Calculations with PET-MAD-S 1.6 in UPET 0.3.1 give the bulk modulus and shear modulus listed below for 9 crystals of space group P2/m that contain sulfur. The mean atomic mass follows from the chemical formula alone and is not a result of the calculations.

| crystal | bulk modulus (GPa) | shear modulus (GPa) | mean atomic mass (u) |
|---|---|---|---|
| Pb4Te2SeS | 44.66 | 22.2 | 149.38 |
| Pb4TeSeS2 | 48.50 | 23.5 | 137.44 |
| MgInS2I | 33.71 | 13.3 | 66.03 |
| KSc2AgS4 | 56.64 | 21.0 | 45.64 |
| Na2LiSc3S6 | 76.62 | 52.8 | 31.68 |
| TaVS5 | 55.21 | 23.3 | 56.03 |
| Pb2SeS | 51.78 | 24.9 | 131.36 |
| Sn4Te2SeS | 43.51 | 23.1 | 105.13 |
| Cd4Te2SeS | 59.37 | 26.8 | 101.98 |

The bulk modulus ranges from 33.71 GPa for MgInS2I to 76.62 GPa for Na2LiSc3S6. On the whole, a higher bulk modulus goes together with a higher shear modulus in this table. An exception is found in KSc2AgS4 and Pb4TeSeS2: although the bulk modulus of KSc2AgS4 is higher (56.64 GPa against 48.50 GPa), its shear modulus is lower than that of Pb4TeSeS2 (21.0 GPa against 23.5 GPa).